Calculated elastic constant C13, elastic constant C33, lattice parameter a and Debye temperature of crystals of space group R3 that contain oxygen

The following table gives calculated values of elastic constant C13, elastic constant C33, lattice parameter a and Debye temperature for 7 crystals of space group R3 that contain oxygen. All values were obtained with SevenNet-0 in SevenNet 0.13.0.

| crystal | C13 (GPa) | C33 (GPa) | a (Å) | elastic Debye temperature (K) |
|---|---|---|---|---|
| ScAlBi2O6 | 46.07 | 153 | 5.602 | 365.08 |
| Li2NbVO6 | 51.02 | 167 | 5.132 | 331.06 |
| ScAlInBiO6 | 61.61 | 181 | 5.510 | 411.11 |
| ScAlO3 | 73.88 | 262 | 5.085 | 737.19 |
| MgZnGe2O6 | 85.10 | 247 | 5.026 | 538.04 |
| Ti2FeNiO6 | 87.43 | 172 | 5.115 | 366.32 |
| YGaIn2O6 | 94.61 | 186 | 5.510 | 417.76 |

Crystals with a larger lattice parameter a tend, on the whole, to have a lower elastic constant C33. YGaIn2O6 departs from this trend. Its lattice parameter a is larger than that of Ti2FeNiO6 (5.510 Å against 5.115 Å), yet its elastic constant C33 is higher (186 GPa against 172 GPa). The lattice parameter a ranges from 5.026 Å for MgZnGe2O6 to 5.602 Å for ScAlBi2O6.